# Computed band gaps for crystals of space group Cm

The table lists the band gaps of 8 crystals of space group Cm, calculated with TASK in GPAW. A relaxation with rev-vdW-DF2 precedes these calculations and supplies the crystal structures. The calculations do not produce the mean atomic mass. It comes directly from the chemical formula.

```
crystal     mean atomic mass (u)  band gap (eV)
Ge3C5                      34.74            0.3
Co3BrCl5                   48.22            1.3
Sn8Se7S                    95.91            1.3
Ni3BrCl5                   48.14            2.0
PbSnS2                     97.51            0.6
Ge8Se7S                    72.87            1.3
CoNi2BrCl5                 48.16            1.3
GeSnO2                     55.83            2.6
```

Across these crystals, knowing the band gap tells little about the mean atomic mass. GeSnO2 has the largest band gap in the table, at 2.6 eV, and Ge3C5 the smallest, at 0.3 eV.